### Table of static permittivity and formation energy for crystals of space group P-3m1

Calculations with PBEsol in VASP give the static permittivity and formation energy for each of the 9 crystals of space group P-3m1 in the table.

| crystal | static relative permittivity | formation energy (eV/atom) |
|---|---|---|
| Li2CuCl3 | 20.9 | -1.33 |
| Cs2NaBr3 | 6.9 | -1.79 |
| ZnBe2N2 | 28.8 | -0.70 |
| Rb3BrCl2 | 5.4 | -1.94 |
| Ca2HN | 17.2 | -0.82 |
| NaLi2H3 | 12.5 | -0.33 |
| Na2AgI3 | 9.8 | -1.03 |
| CsInMo2O8 | 6.5 | -2.05 |
| AlInCu2O4 | 9.5 | -1.57 |

- No crystal in the table has a static permittivity above that of ZnBe2N2, which is 28.8, and none has one below that of Rb3BrCl2, which is 5.4.
- Crystals with a higher static permittivity tend to have a higher formation energy as well, though not without exception.
- An exception can be seen in Li2CuCl3 and NaLi2H3. With a static permittivity of 20.9 against 12.5, Li2CuCl3 has the higher static permittivity, and still its formation energy is lower: -1.33 eV/atom against -0.33 eV/atom for NaLi2H3.